### Computed density of states near the Fermi level, Fermi velocity and volume per atom of crystals of space group I4/mmm

Calculations with the unnamed plane-wave code at the HISS level supply the density of states near the Fermi level, Fermi velocity and volume per atom of the 8 crystals of space group I4/mmm assembled in the table.

| crystal | DOS within 0.2 eV of the Fermi level (states/eV per atom) | mean Fermi velocity (×10⁵ m/s) | volume per atom (Å³) |
|---|---|---|---|
| AgAu3 | 0.215 | 15.56 | 17.5 |
| Pt3W | 0.455 | 6.02 | 14.9 |
| Pt3Re | 0.459 | 7.44 | 14.6 |
| AgPd3 | 0.597 | 5.07 | 15.6 |
| AgPt3 | 0.840 | 4.07 | 15.5 |
| Nb2W | 0.848 | 5.73 | 17.1 |
| PdPt2 | 1.066 | 5.18 | 14.9 |
| Nb2V | 1.185 | 4.67 | 16.3 |

On the whole, the density of states near the Fermi level and the Fermi velocity move in opposite directions: where the density of states near the Fermi level is higher, the Fermi velocity is usually lower. One pair that goes against it is Nb2W and AgPd3. Although Nb2W has the higher density of states near the Fermi level, 0.848 states/eV per atom compared with 0.597 states/eV per atom, its Fermi velocity of 5.73 ×10⁵ m/s is higher than the 5.07 ×10⁵ m/s of AgPd3. Of the crystals in the table, Nb2V has the highest density of states near the Fermi level, at 1.185 states/eV per atom, while AgAu3 has the lowest, at 0.215 states/eV per atom.